Ionisation energy, band gap and surface energy of films that contain tellurium, calculated values

The following table gives ionisation energy, band gap and surface energy for 10 films that contain tellurium. The values were obtained from PBE calculations performed with VASP.

\begin{tabular}{lrrrrr}
\hline
crystal & crystal structure & film & ionisation energy (eV) & band gap (eV) & surface energy (J/m²) \\
\hline
MgZn3Te2S2(11-20) & P3m1 & 6.3 Å & 5.507 & 2.1 & 0.3 \\
Cd2TeSe(11-20) & R3m & 6.8 Å & 5.456 & 1.4 & 0.2 \\
CdPbTe2(10-10) & R-3m & 7.8 Å & 4.911 & 0.8 & 0.2 \\
Cd3TeSeS(010) & Imm2 & 4.4 Å & 5.409 & 1.6 & 0.2 \\
PbTe(001) & rock salt & 9.8 Å & 4.603 & 0.9 & 0.2 \\
LiInTe2(110) & I-42d & 4.6 Å & 5.568 & 1.7 & 0.2 \\
Cd5Te4Se(11-20) & R3m & 9.2 Å & 5.389 & 1.3 & 0.2 \\
Ge2TeS(010) & Cm & 4.0 Å & 4.983 & 1.0 & 0.2 \\
ZnHg2Te3(010) & Imm2 & 6.9 Å & 5.053 & 0.9 & 0.1 \\
Ag2Te(001) & P2\_1/c & 7.7 Å & 4.406 & 0.5 & 0.1 \\
\hline
\end{tabular}

As a rule, though not without exception, the crystals with a larger band gap also show a higher ionisation energy. MgZn3Te2S2(11-20) and LiInTe2(110) run against this tendency. The band gap of MgZn3Te2S2(11-20) is larger (2.1 eV against 1.7 eV), yet its ionisation energy is lower (5.507 eV against 5.568 eV). A mean band gap of 1.6 eV is found for the 3 entries that contain sulfur, as against 1.1 eV for the others. The band gap ranges from 0.5 eV for Ag2Te(001) to 2.1 eV for MgZn3Te2S2(11-20).